For 6 crystals that contain tellurium, the table gives density and net spin moment per atom as calculated with PBEsol in VASP 6.6.1.

```
crystal	density (g/cm³)	net moment per atom (μB)
Mn2Te3 (R-3c)	7.43	0.0
Li3Ni3TeO8 (R-3m)	5.12	0.3
FeAg2GeTe4 (I-42m)	7.49	0.4
RbNdTe2 (R-3m)	5.30	0.8
FeTe (P6_3/mmc)	8.10	1.1
MnGeTeSe (R3m)	6.26	1.2
```

FeTe has the highest density, 8.10 g/cm³, and Li3Ni3TeO8 the lowest, 5.12 g/cm³. Sorting by net spin moment per atom leaves the density without any clear pattern.